Using Quantum ESPRESSO 7.5 with PBE, we computed the densities of states near the Fermi level of 14 crystals that contain tantalum, and the table reports the results. Relaxation of the crystal structures had been carried out earlier, with PBEsol. The mean atomic mass needs no calculation, since it follows from the chemical formula alone.

```json
[
  {"crystal": "BaTaO3 (cubic perovskite)", "DOS within 0.2 eV of the Fermi level (states/eV per atom)": 0.232, "mean atomic mass (u)": 73},
  {"crystal": "BaSrTa2O6 (Amm2)", "DOS within 0.2 eV of the Fermi level (states/eV per atom)": 0.246, "mean atomic mass (u)": 68},
  {"crystal": "HfTaPb2O6 (P4/mmm)", "DOS within 0.2 eV of the Fermi level (states/eV per atom)": 0.365, "mean atomic mass (u)": 87},
  {"crystal": "TaGe2 (P6_222)", "DOS within 0.2 eV of the Fermi level (states/eV per atom)": 0.380, "mean atomic mass (u)": 109},
  {"crystal": "Ta2AlGa (Pmmm)", "DOS within 0.2 eV of the Fermi level (states/eV per atom)": 0.386, "mean atomic mass (u)": 115},
  {"crystal": "Ta2RuW (P4/mmm)", "DOS within 0.2 eV of the Fermi level (states/eV per atom)": 0.423, "mean atomic mass (u)": 162},
  {"crystal": "TaSbSe5 (I4mm)", "DOS within 0.2 eV of the Fermi level (states/eV per atom)": 0.432, "mean atomic mass (u)": 100},
  {"crystal": "Ta3NiSi4 (Pm)", "DOS within 0.2 eV of the Fermi level (states/eV per atom)": 0.434, "mean atomic mass (u)": 89},
  {"crystal": "TaNb4N5 (R-3m)", "DOS within 0.2 eV of the Fermi level (states/eV per atom)": 0.458, "mean atomic mass (u)": 62},
  {"crystal": "TaNbO4 (Cmmm)", "DOS within 0.2 eV of the Fermi level (states/eV per atom)": 0.463, "mean atomic mass (u)": 56},
  {"crystal": "Ta2NbC3 (P-6)", "DOS within 0.2 eV of the Fermi level (states/eV per atom)": 0.606, "mean atomic mass (u)": 82},
  {"crystal": "TaIr2Mo (P4/mmm)", "DOS within 0.2 eV of the Fermi level (states/eV per atom)": 0.691, "mean atomic mass (u)": 165},
  {"crystal": "TaC (WC type)", "DOS within 0.2 eV of the Fermi level (states/eV per atom)": 0.810, "mean atomic mass (u)": 96},
  {"crystal": "TiTa (P3m1)", "DOS within 0.2 eV of the Fermi level (states/eV per atom)": 1.435, "mean atomic mass (u)": 114}
]
```

Among these crystals, TiTa has the highest density of states near the Fermi level, 1.435 states/eV per atom, and BaTaO3 the lowest, 0.232 states/eV per atom. The mean atomic mass does not follow the density of states near the Fermi level in any evident way here. The 4 crystals that contain oxygen have a mean density of states near the Fermi level of 0.327 states/eV per atom, the others one of 0.606 states/eV per atom.